Density of states near the Fermi level and work function of films that contain arsenic

Calculated values of the density of states near the Fermi level and work function are reported for 8 films that contain arsenic. The unnamed code was used throughout, with HSE06 as the method. The crystal structures had been relaxed beforehand with r2SCAN.

```
crystal           crystal structure    film  DOS within 0.2 eV of the Fermi level (states/eV per atom)  work function (eV)
InAs(110)                 rock salt  12.0 Å                                                       0.38                4.80
MoAs2(010)                     C2/m   8.2 Å                                                       0.41                4.65
ZrPd7As2(100)                I4/mmm   8.1 Å                                                       0.34                4.47
ScPd7As2(100)                I4/mmm   4.0 Å                                                       0.32                4.38
Hf4BiAsP2(11-20)              P-6m2   9.3 Å                                                       0.26                3.99
Sc5As4Se(110)                  I4/m  12.1 Å                                                       0.18                3.66
BaPdAs(11-20)                 P-6m2   6.5 Å                                                       0.44                2.91
Sc6As2S(010)                   C2/m   3.7 Å                                                       0.76                2.85
```

The lowest density of states near the Fermi level is obtained for Sc5As4Se(110), with 0.18 states/eV per atom, and the highest for Sc6As2S(010), with 0.76 states/eV per atom. No clear relation between the density of states near the Fermi level and the work function is apparent in this table.